The following table covers 14 crystals that contain sulfur. The densities of states near the Fermi level given there were calculated in Elk with LDA. For the structures themselves, I relied on an earlier relaxation with PBE+D3(BJ). The mean atomic mass in the table is not a result of the calculations. It follows directly from the formula.

```
crystal	structure	mean atomic mass (u)	DOS within 0.2 eV of the Fermi level (states/eV per atom)
NbSeS	P-3m1	67.98	0.891
InS	zinc blende	73.44	0.585
ReWS4	P-6m2	83.05	0.571
ReMoS4	P-6m2	68.40	0.552
NbSnS4	P-6m2	56.64	0.549
TaMoSe2S2	P-6m2	83.16	0.451
NbWSeS3	P3m1	75.32	0.449
HfTaSe3S	P3m1	104.74	0.429
ReMoTe2S2	P3m1	100.25	0.426
ReWTe2S2	P-6m2	114.89	0.372
TiSeS	P3m1	52.97	0.273
TaMo2Se3S3	P3m1	78.44	0.270
GaCuSb2S5	P3m1	59.68	0.186
HfWSeS3	P3m1	89.58	0.170
```

Of the crystals in the table, NbSeS has the highest density of states near the Fermi level, at 0.891 states/eV per atom, and HfWSeS3 has the lowest density of states near the Fermi level, at 0.170 states/eV per atom. I see no clear relation between the mean atomic mass and the density of states near the Fermi level in this table.

NbSeS and ReMoS4 have nearly the same mean atomic mass (67.98 u and 68.40 u) but clearly different values of density of states near the Fermi level (0.891 states/eV per atom and 0.552 states/eV per atom). The 3 crystals that contain niobium have a mean density of states near the Fermi level of 0.630 states/eV per atom, the others one of 0.390 states/eV per atom.

Whether each of these crystals can be made is not something these calculations reveal, and a number of them exist only on paper.